## Elastic constant C11, mean nearest-neighbour distance, Poisson's ratio and Debye temperature across a set of crystals that contain titanium

The table gives calculated values of the elastic constant C11, mean nearest-neighbour distance, Poisson's ratio and Debye temperature for 9 crystals that contain titanium. The calculations were done in MACE 0.3.16 with MACE-MPA-0.

```
crystal,structure,C11 (GPa),mean nearest-neighbour distance (Å),Poisson's ratio,elastic Debye temperature (K)
LaTiSi,I4_1md,83,2.7863,0.35,251.50
TiVSiC,R3m,277,2.1995,0.31,563.91
LiTiO2,R-3m,216,2.0900,0.28,599.67
TiAlRu2,Heusler,393,2.6454,0.28,492.26
HfTiCN,P-6m2,455,2.2085,0.26,565.05
Ti4VN5,R-3m,421,2.0994,0.25,797.02
TiTaB2,P4/mmm,422,2.2749,0.25,589.72
Ti3Al2MoN2,P3m1,305,2.2633,0.24,654.41
HfTiCN,P4mm,513,2.1834,0.23,636.48
```

When the crystals are compared, those with a higher Debye temperature usually show a smaller mean nearest-neighbour distance, though there may be exceptions. TiTaB2 and TiVSiC go against this tendency. TiTaB2 has the higher Debye temperature of the two (589.72 K against 563.91 K), but its mean nearest-neighbour distance (2.2749 Å) is larger than that of TiVSiC (2.1995 Å). Another case that does not fit is the comparison of Ti3Al2MoN2 with LiTiO2. Here Ti3Al2MoN2 reaches a higher Debye temperature of 654.41 K, compared with 599.67 K for LiTiO2, and yet its mean nearest-neighbour distance of 2.2633 Å is larger than the 2.0900 Å of LiTiO2.